We calculated the minimum optical phonon frequency, minimum direct gap and formation energy of 10 crystals that contain selenium. The method was rev-vdW-DF2, and the program was VASP 6.6.1.

```
crystal     structure  min. optical phonon at Γ (cm⁻¹)  minimum direct gap (eV)  formation energy (eV/atom)
PdPtSe2S2          Pc                            12.64                    0.768                      -0.303
WMo3Te6Se2      P-6m2                            15.63                    0.594                      -0.292
In2SeS          P-6m2                            18.08                    0.387                      -0.534
WTeSe           P-6m2                            22.95                    0.650                      -0.271
WMoSe4          P-6m2                            24.06                    1.287                      -0.617
Pb2Bi2Se5       P-3m1                            28.05                    0.347                      -0.468
GaSe              R3m                            53.50                    0.647                      -0.565
TiPtSe2S2          Cm                            92.04                    0.607                      -0.825
Al2SeS             Cm                           138.06                    2.312                      -0.817
MoSe2             R3m                           165.08                    1.487                      -0.682
```

The minimum optical phonon frequency ranges from 12.64 cm⁻¹ for PdPtSe2S2 to 165.08 cm⁻¹ for MoSe2. The table shows a trend. When the formation energy is higher, the minimum optical phonon frequency is mostly lower. PdPtSe2S2 and WTeSe are a counterexample. With -0.271 eV/atom against -0.303 eV/atom, WTeSe has the higher formation energy. But its minimum optical phonon frequency is higher: 22.95 cm⁻¹, against 12.64 cm⁻¹ for PdPtSe2S2. MoSe2 and TiPtSe2S2 also break the trend. The formation energy of MoSe2 is higher, at -0.682 eV/atom against -0.825 eV/atom. But the minimum optical phonon frequency of MoSe2 is higher, at 165.08 cm⁻¹ against 92.04 cm⁻¹. The minimum optical phonon frequency averages 20.88 cm⁻¹ over the 3 crystals that contain tungsten. Over the other crystals it averages 72.49 cm⁻¹.